**A table of density and volume per atom for crystals that contain tantalum**

The 9 crystals that contain tantalum in the table were treated with r2SCAN in VASP, and their density and volume per atom are given as calculated. The mean atomic mass requires no calculation, since the formula alone fixes it.

```
crystal	density (g/cm³)	mean atomic mass (u)	volume per atom (Å³)
TaW2 (I4/mmm)	18.351	182.9	16.55
Ta8CN7 (Pm)	12.416	97.4	13.02
TiTa (CsCl type)	10.911	114.4	17.41
Ta3Nb3C4N2 (Pm)	10.394	74.8	11.95
Ta3NbP4 (C2)	9.982	95.0	15.80
TaAlO4 (P2_1)	7.659	45.3	9.83
Hf2TiTaO8 (P2)	7.460	59.5	13.24
TaNb5P6 (Cm)	7.233	69.3	15.90
TaAl2SbO8 (P2)	6.705	40.4	10.00
```

No crystal in the table exceeds TiTa in volume per atom, at 17.41 Å³, and none falls below TaAlO4, at 9.83 Å³. Ordered by volume per atom, the crystals fall roughly into the same order of mean atomic mass. Compared with Ta8CN7, TaNb5P6 has a larger volume per atom (15.90 Å³ against 13.02 Å³) but a lower mean atomic mass (69.3 u against 97.4 u), contrary to the trend. Of the crystals listed, 3 contain oxygen. Their volume per atom averages 11.02 Å³, that of the others 15.11 Å³.